Below are 15 crystals of three elements. The columns give their effective electron mass and band gap. These values come from LDA calculations in CP2K 2026.2. The structures used here come from a relaxation with rVV10. The mean atomic mass is a property of the formula. The calculations do not produce it.

| crystal | structure | electron mass (mₑ) | band gap (eV) | mean atomic mass (u) |
|---|---|---|---|---|
| SnPb5O6 | Pm | 0.29 | 0.7 | 104.2 |
| Sn2SeS | Amm2 | 0.20 | 0.3 | 87.1 |
| GePbO2 | P4/nmm | 0.36 | 1.1 | 78.0 |
| CdSn3O4 | P4mm | 1.03 | 0.6 | 66.6 |
| Ge2SeS | Amm2 | 0.27 | 0.6 | 64.1 |
| GeSn3O4 | P4mm | 0.29 | 0.7 | 61.6 |
| MgSn3O4 | P4mm | 0.50 | 1.3 | 55.6 |
| Ga2Ge2O5 | P-3m1 | 0.19 | 0.6 | 40.5 |
| H3CBr | P2_1/c | 1.15 | 4.1 | 19.0 |
| B6AsN5 | R32 | 0.67 | 1.4 | 17.5 |
| AlBN2 | Amm2 | 0.48 | 2.7 | 16.5 |
| AlB3N4 | Amm2 | 0.86 | 2.4 | 14.4 |
| B6PN5 | R32 | 0.68 | 1.7 | 13.8 |
| H3CCl | P2_1/c | 1.28 | 5.1 | 10.1 |
| H3CF | P2_1/c | 1.14 | 7.1 | 6.8 |

Crystals with a higher mean atomic mass mostly have a smaller band gap. This is a tendency, not a strict rule. An exception: GePbO2 has a mean atomic mass of 78.0 u, above the 40.5 u of Ga2Ge2O5. Its band gap, 1.1 eV, is larger than the 0.6 eV of Ga2Ge2O5. H3CBr and B6PN5 likewise go against the tendency. The mean atomic mass of H3CBr (19.0 u) is higher than that of B6PN5 (13.8 u). Even so, the band gap of H3CBr (4.1 eV) is larger than that of B6PN5 (1.7 eV).